**The maximum shift of a host atom and defect formation energy of point defects in crystals that contain oxygen**

Calculations with PET-OMAD-S+D3(BJ) in UPET provided the maximum shift of a host atom and defect formation energy of 9 point defects in crystals that contain oxygen, which are listed in the table below.

| crystal | crystal structure | defect | max. shift of a host atom (Å) | defect formation energy (eV) |
|---|---|---|---|---|
| ZrHf2TiO8 | Pmm2 | Zr-on-Hf antisite (site 1 of 2), cell of 24 atoms | 0.0 | 0.301 |
| Au2O3 | Fdd2 | H interstitial, cell of 31 atoms | 0.1 | -0.962 |
| HfTiO4 | P-42_1m | Hf-on-Ti antisite, cell of 24 atoms | 0.1 | -1.235 |
| GeSnO4 | Cmmm | Ge-on-Sn antisite, cell of 24 atoms | 0.1 | 0.133 |
| ZrTi2Pb3O9 | Pm | Zr-on-Ti antisite (5-fold site), cell of 30 atoms | 0.1 | -0.589 |
| Ba3In2SeO5 | P4/mmm | Cu interstitial, cell of 34 atoms | 0.6 | 1.592 |
| CaH2CClO3 | C2/m | C interstitial, cell of 33 atoms | 0.8 | 4.308 |
| PbTiO3 | P4mm | Ti vacancy, cell of 29 atoms | 1.2 | 12.027 |
| Cu7AgO4 | P2/m | Cu interstitial, cell of 25 atoms | 1.4 | 1.091 |

In general, a larger maximum shift of a host atom goes with a higher defect formation energy, although the trend is not strict. The H interstitial in Au2O3 and the Zr-on-Hf antisite in ZrHf2TiO8 run against this tendency. The H interstitial in Au2O3 has the larger maximum shift of a host atom of the two (0.1 Å and 0.0 Å), while its defect formation energy is lower (-0.962 eV and 0.301 eV). The Cu interstitial in Cu7AgO4 and the C interstitial in CaH2CClO3 form a further exception: the larger maximum shift of a host atom belongs to the Cu interstitial in Cu7AgO4 (1.4 Å compared with 0.8 Å), yet its defect formation energy is lower (1.091 eV compared with 4.308 eV). Of all entries, the Ti vacancy in PbTiO3 shows the highest defect formation energy and the Hf-on-Ti antisite in HfTiO4 the lowest, with values of 12.027 eV and -1.235 eV.

Each defect is neutral. Its energy is taken for atoms exchanged with the pure elements.